Calculated Fermi velocity, density of states near the Fermi level and lattice parameter a of crystals of space group I4/mmm

For 6 crystals of space group I4/mmm, the Fermi velocity, density of states near the Fermi level and lattice parameter a were calculated with MS-PBEl using VASP 6.6.1. The results are tabulated below. The mean atomic masses were derived from the formulas alone.

```
crystal,mean Fermi velocity (×10⁵ m/s),DOS within 0.2 eV of the Fermi level (states/eV per atom),mean atomic mass (u),a (Å)
InAg3,13.01,0.286,109.61,4.1898
InNi3,1.76,1.502,72.72,3.7835
V2Sn,3.26,0.658,73.53,3.2496
V2In,3.60,0.678,72.23,3.1949
V2Ga,2.67,0.915,57.20,3.1420
V2Al,2.84,0.864,42.96,3.1310
```

The largest lattice parameter a in the table belonged to InAg3 (4.1898 Å), the smallest to V2Al (3.1310 Å). A larger lattice parameter a tended to go with a higher mean atomic mass. Against this, InNi3 had a larger lattice parameter a than V2Sn (3.7835 Å and 3.2496 Å), while its mean atomic mass was lower (72.72 u and 73.53 u). The series V2Al 3.1310 Å, V2Ga 3.1420 Å, V2In 3.1949 Å differed in one element only, taken down a group, and the lattice parameter a grew at each step.